This table collects the density and mean nearest-neighbour distance of 8 crystals of space group Pmm2. The values come from LDA calculations carried out in CP2K. The mean atomic mass follows directly from each formula and is not a calculated quantity.

| crystal | density (g/cm³) | mean nearest-neighbour distance (Å) | mean atomic mass (u) |
|---|---|---|---|
| In4SbAs3 | 5.751 | 2.640 | 100.73 |
| Al4BiSb3 | 4.891 | 2.650 | 85.27 |
| In4BiSb3 | 6.232 | 2.808 | 129.19 |
| AlP3N4 | 3.290 | 1.717 | 21.99 |
| Co2Ni2As3P | 7.944 | 2.311 | 61.37 |
| TiNiCu6 | 8.826 | 2.472 | 60.98 |
| Al3GaSb4 | 4.875 | 2.669 | 79.71 |
| Ga4BiSb3 | 6.223 | 2.633 | 106.64 |

Where the mean atomic mass is higher, the mean nearest-neighbour distance is mostly larger too. The trend does not hold for Ga4BiSb3 against Al3GaSb4. Although Ga4BiSb3 has a higher mean atomic mass, 106.64 u compared with 79.71 u, its mean nearest-neighbour distance of 2.633 Å is smaller than the 2.669 Å of Al3GaSb4. Down the group, the mean nearest-neighbour distance does not change in one direction: Al4BiSb3 2.650 Å, Ga4BiSb3 2.633 Å, In4BiSb3 2.808 Å. In4BiSb3 shows the largest mean nearest-neighbour distance of the set, 2.808 Å, and AlP3N4 the smallest, 1.717 Å.